What follows is a table of 12 films that contain nitrogen together with their surface energy and mean nearest-neighbour distance, each value calculated with PET-OMat-S in UPET 0.3.1.

| crystal | crystal structure | film | surface energy (J/m²) | mean nearest-neighbour distance (Å) |
|---|---|---|---|---|
| Hf3CN2(10-10) | P-3m1 | 11.0 Å | 2.533 | 2.17 |
| ZrN(10-10) | NiAs type | 11.0 Å | 1.524 | 2.27 |
| TaNbCN(11-20) | R3m | 7.9 Å | 2.522 | 2.13 |
| ZnSiN2(100) | Pna2_1 | 5.3 Å | 1.602 | 1.73 |
| ZrHfN(100) | Pmn2_1 | 6.6 Å | 2.085 | 2.13 |
| AlBN2(11-20) | R3m | 4.3 Å | 1.581 | 1.61 |
| ScAlN2(101) | I4_1/amd | 7.7 Å | 1.546 | 1.98 |
| ZrTiN2(110) | P4/mmm | 11.0 Å | 1.081 | 2.17 |
| Si2CN4(100) | Aea2 | 11.0 Å | 1.208 | 1.49 |
| VWN2(100) | Imm2 | 7.0 Å | 2.618 | 2.05 |
| YSc2N3(110) | I4/mmm | 4.6 Å | 0.942 | 2.17 |
| ZrHf3N4(010) | C2/m | 6.4 Å | 2.263 | 2.13 |

The surface energy gives little indication of the mean nearest-neighbour distance here, since the two do not follow each other in any clear way.